Calculated mean nearest-neighbour distance and surface energy of films that contain platinum

The table below gives calculated values of the mean nearest-neighbour distance and surface energy for 12 films that contain platinum. All calculations used MEAM as implemented in LAMMPS 22 Jul 2025.

```
crystal     crystal structure    film  mean nearest-neighbour distance (Å)  surface energy (J/m²)
Al2Pt(100)             I4/mcm   9.1 Å                                2.568                  0.849
AlPt(001)               P2_13   7.4 Å                                2.465                  1.262
Cu4Pt(001)               Immm  19.5 Å                                2.539                  1.370
NiPt3(111)         Cu3Au type   4.5 Å                                2.657                  1.679
Cu2Pt(010)               Immm   9.2 Å                                2.545                  1.681
Ni2Pt(010)             P2_1/m   4.0 Å                                2.432                  1.867
VPt3(111)          Cu3Au type  13.6 Å                                2.687                  2.049
FePt3(111)         Cu3Au type   6.7 Å                                2.707                  2.107
TiPt3(111)         Cu3Au type   4.5 Å                                2.763                  2.208
PtMo(100)                Pmma   6.8 Å                                2.681                  2.295
Fe3Pt(111)         Cu3Au type   6.4 Å                                2.579                  2.324
Pt2Mo(001)               Immm  16.5 Å                                2.711                  2.653
```

Pt2Mo(001) shows the highest surface energy in the set, 2.653 J/m², and Al2Pt(100) the lowest, 0.849 J/m². A higher surface energy is, for most entries, accompanied by a larger mean nearest-neighbour distance.

One departure from this trend involves Ni2Pt(010) and Al2Pt(100): although the surface energy of Ni2Pt(010) is higher (1.867 J/m² versus 0.849 J/m²), its mean nearest-neighbour distance, 2.432 Å, is smaller than that of Al2Pt(100), 2.568 Å. Likewise, Fe3Pt(111) shows a higher surface energy than VPt3(111) (2.324 J/m² and 2.049 J/m², respectively) but a mean nearest-neighbour distance that is smaller (2.579 Å against 2.687 Å).